The table lists the mean nearest-neighbour distance and density of states near the Fermi level of 9 crystals that contain tin. All values were calculated with PBE in the unnamed plane-wave code.

```
crystal	mean nearest-neighbour distance (Å)	DOS within 0.2 eV of the Fermi level (states/eV per atom)
ZnSnO2 (P-4m2)	2.1047	0.049
Ge3Sn (C2/m)	2.5437	0.052
Pt2SiSn (Pmc2_1)	2.4486	0.269
AlCu3Ag3Sn (Pm)	2.6961	0.289
Zn3Ag3Sn2 (Pmm2)	2.8297	0.319
Si3Sn2Pb3 (Pm)	2.5992	0.414
In3Cu3Sn2 (P4mm)	2.9148	0.428
GeSn (F222)	2.8277	0.477
GaSn (Imm2)	2.8407	0.495
```

The mean nearest-neighbour distance and the density of states near the Fermi level tend to rise together. A larger mean nearest-neighbour distance mostly goes with a higher density of states near the Fermi level. Compare Ge3Sn and Pt2SiSn. Ge3Sn has a larger mean nearest-neighbour distance, 2.5437 Å against 2.4486 Å. Yet its density of states near the Fermi level is lower, 0.052 states/eV per atom against 0.269 states/eV per atom. The mean nearest-neighbour distance ranges from 2.1047 Å for ZnSnO2 to 2.9148 Å for In3Cu3Sn2.